## Crystals that contain germanium: shear modulus and Poisson's ratio

For 13 crystals that contain germanium, the shear modulus and Poisson's ratio were calculated with SevenNet-0 using SevenNet, and the results are collected in the following table.

| crystal | shear modulus (GPa) | Poisson's ratio |
|---|---|---|
| Si3Ge4Pb (Amm2) | 9.2 | 0.41 |
| ZrHfTiGeO8 (P2) | 38.8 | 0.39 |
| TaCo6Ge6 (P6/mmm) | 41.7 | 0.39 |
| Hf3Ge3N8 (P-6) | 34.5 | 0.39 |
| K2BaGeO4 (I-4) | 10.8 | 0.38 |
| HfGeO4 (C2/m) | 40.7 | 0.37 |
| Cd2Ge2N3Cl3 (R3) | 19.6 | 0.35 |
| AlInGeSnO6 (R3) | 42.0 | 0.35 |
| La2NbCrGe6 (P-3m1) | 34.3 | 0.33 |
| Si5GeSn2 (P-42m) | 26.7 | 0.32 |
| SiGeSn2O8 (P2) | 97.4 | 0.30 |
| Ge3Te2Se (I4/mmm) | 30.7 | 0.27 |
| Ca3GeP (Pm-3m) | 22.7 | 0.27 |

In this set, SiGeSn2O8 stands at the top in shear modulus, with 97.4 GPa, and Si3Ge4Pb at the bottom, with 9.2 GPa. Knowing the Poisson's ratio of a crystal in this table does not allow a reliable guess at its shear modulus.